Calculated data: volume per atom and longitudinal speed of sound of 18 crystals that contain selenium. Method: PBEsol. Program: unnamed code.

| crystal | volume per atom (Å³) | longitudinal speed of sound (km/s) |
|---|---|---|
| NaH3SeO5 (Cc) | 11.65 | 3.9 |
| NiSe2 (Pa-3) | 16.51 | 4.9 |
| Ti5Se4 (I4/m) | 17.52 | 5.3 |
| Zn6Se5S (C2/m) | 17.88 | 4.7 |
| ZnCu2SiSeS3 (Cm) | 18.28 | 5.5 |
| Zn4CdSe2S3 (R3m) | 21.50 | 4.6 |
| LiGa3As2Se2 (P-4m2) | 22.79 | 4.2 |
| Al3AgAs2Se2 (P-4m2) | 23.50 | 4.8 |
| ScCuSe2 (I-42d) | 23.51 | 4.1 |
| Mg2GaCuSe4 (I-42m) | 23.73 | 4.4 |
| Zn6Te3SeS2 (P31m) | 23.96 | 4.2 |
| BeCd2Se3 (P3m1) | 24.19 | 3.9 |
| ZnCd5Se3S3 (P3m1) | 25.39 | 4.0 |
| Cd4SeS3 (P3m1) | 25.52 | 4.0 |
| Sn4Se7S (R3m) | 26.02 | 3.4 |
| Lu2Se3 (Immm) | 26.36 | 3.4 |
| LaLuSe3 (Pnma) | 26.38 | 3.8 |
| Na2LiTaSe3S (Cm) | 38.24 | 2.2 |

The volume per atom mostly runs against the longitudinal speed of sound. A higher longitudinal speed of sound tends to mean a smaller volume per atom. Al3AgAs2Se2 goes against this: its longitudinal speed of sound is higher than that of NaH3SeO5 (4.8 km/s against 3.9 km/s), yet its volume per atom is larger (23.50 Å³ against 11.65 Å³). The volume per atom of Na2LiTaSe3S is 38.24 Å³, the largest here. The volume per atom of NaH3SeO5 is 11.65 Å³, the smallest here.